We calculated the band gap, density of states near the Fermi level and density of 11 crystals that contain barium using rSCAN as implemented in VASP. The table below collects the values.

| crystal | structure | band gap (eV) | DOS within 0.2 eV of the Fermi level (states/eV per atom) | density (g/cm³) |
|---|---|---|---|---|
| BaZn2As2 | I4/mmm | 0.00 | 0.0 | 6.0 |
| BaSrTa2O6 | Fm-3m | 0.00 | 0.2 | 8.5 |
| BaSrRu2O6 | Imm2 | 0.00 | 0.2 | 6.9 |
| BaRu2As2 | I4/mmm | 0.00 | 0.3 | 7.6 |
| BaPd2As2 | I4/mmm | 0.00 | 0.4 | 7.8 |
| BaZrFe2O6 | P4/mmm | 0.00 | 0.5 | 6.4 |
| Ba2N | R-3m | 0.00 | 0.5 | 4.5 |
| BaPt5 | P6/mmm | 0.00 | 0.6 | 15.9 |
| BaRh2As2 | I4/mmm | 0.00 | 0.7 | 7.7 |
| BaNi2As2 | I4/mmm | 0.00 | 0.7 | 6.7 |
| BaHgBi | P-6m2 | 0.00 | 0.9 | 8.2 |

No crystal in the table exceeded the density of BaPt5, which came to 15.9 g/cm³, and none fell below the 4.5 g/cm³ of Ba2N. Knowing the density of a crystal here said little about its density of states near the Fermi level.